Below are the Young's modulus, minimum optical phonon frequency, maximum zone-centre phonon frequency without LO shift and Debye temperature of 11 crystals of space group Imm2. All values were calculated with PET-OMat-S+D3(BJ) in UPET 0.3.1.

| crystal | Young's modulus (GPa) | min. optical phonon at Γ (cm⁻¹) | max. phonon at Γ, no LO shift (cm⁻¹) | elastic Debye temperature (K) |
|---|---|---|---|---|
| In3AsP2 | 75 | 54 | 324.1 | 267.2 |
| AlGa4In2N7 | 221 | 73 | 706.9 | 541.9 |
| Al5AsP4 | 114 | 86 | 453.9 | 494.2 |
| AlGa4In2P7 | 107 | 49 | 448.2 | 380.2 |
| Lu3NiPt2Bi3 | 132 | 71 | 177.4 | 232.8 |
| AgSi2P3 | 102 | 60 | 526.2 | 401.3 |
| In2B3PN4 | 232 | 59 | 909.2 | 609.2 |
| B3AsP2 | 322 | 221 | 810.3 | 859.8 |
| Al2InSbP2 | 79 | 58 | 432.9 | 316.6 |
| Cd5TeSeS3 | 40 | 26 | 270.2 | 186.6 |
| Hf3Si3N8 | 130 | 72 | 883.9 | 372.7 |

Of all entries, the Young's modulus was highest for B3AsP2 (322 GPa) and lowest for Cd5TeSeS3 (40 GPa). Crystals with a higher Young's modulus mostly had a higher Debye temperature as well. One exception was Lu3NiPt2Bi3: its Young's modulus was higher than that of AgSi2P3 (132 GPa against 102 GPa), yet its Debye temperature was lower (232.8 K against 401.3 K). For the crystals that contain nitrogen, 3 in all, the mean Young's modulus came to 194 GPa. The others averaged 121 GPa.